The table below lists the band gap, ionisation energy and surface energy of 15 films with (11-20) faces, all calculated with PBEsol in ABINIT.

\begin{tabular}{lrrrrr}
\hline
crystal & crystal structure & film & band gap (eV) & ionisation energy (eV) & surface energy (J/m²) \\
\hline
CsNbF6(11-20) & R-3 & 12.0 Å & 5.456 & 9.5 & 0.1 \\
AlGaO3(11-20) & R3c & 9.8 Å & 2.263 & 7.1 & 1.8 \\
Li2NbBiO6(11-20) & R-3 & 5.2 Å & 1.150 & 6.8 & 0.9 \\
LiAlS2(11-20) & P3m1 & 7.5 Å & 2.680 & 6.2 & 0.3 \\
LiAlO2(11-20) & R-3m & 9.8 Å & 3.525 & 5.8 & 2.2 \\
CdHgS2(11-20) & R3m & 6.2 Å & 1.255 & 5.7 & 0.4 \\
Al2GaP3(11-20) & P3m1 & 9.7 Å & 0.878 & 5.6 & 1.0 \\
Hg2SeS(11-20) & P3m1 & 8.5 Å & 0.863 & 5.6 & 0.2 \\
GaInP2(11-20) & R3m & 4.0 Å & 1.782 & 5.5 & 0.6 \\
AlBP2(11-20) & R3m & 8.8 Å & 0.391 & 5.1 & 0.8 \\
Sc2TeSeO(11-20) & R3m & 5.5 Å & 1.333 & 5.1 & 0.6 \\
GeS(11-20) & R3m & 11.3 Å & 0.787 & 4.9 & 0.3 \\
Li4PCl(11-20) & R-3m & 6.3 Å & 1.204 & 4.0 & 0.5 \\
ZrSiC2(11-20) & P3m1 & 6.6 Å & 0.226 & 3.9 & 1.4 \\
ScN(11-20) & P6\_3/mmc & 9.2 Å & 0.761 & 3.1 & 1.5 \\
\hline
\end{tabular}

At the upper end of the range of band gap lies CsNbF6(11-20) with 5.456 eV, and at the lower end ZrSiC2(11-20) with 0.226 eV. Moving to entries with a larger band gap, one usually finds that the ionisation energy is higher as well. This does not hold for GaInP2(11-20) compared with Li2NbBiO6(11-20). With a larger band gap, 1.782 eV versus 1.150 eV, GaInP2(11-20) nonetheless has a lower ionisation energy, 5.5 eV versus 6.8 eV.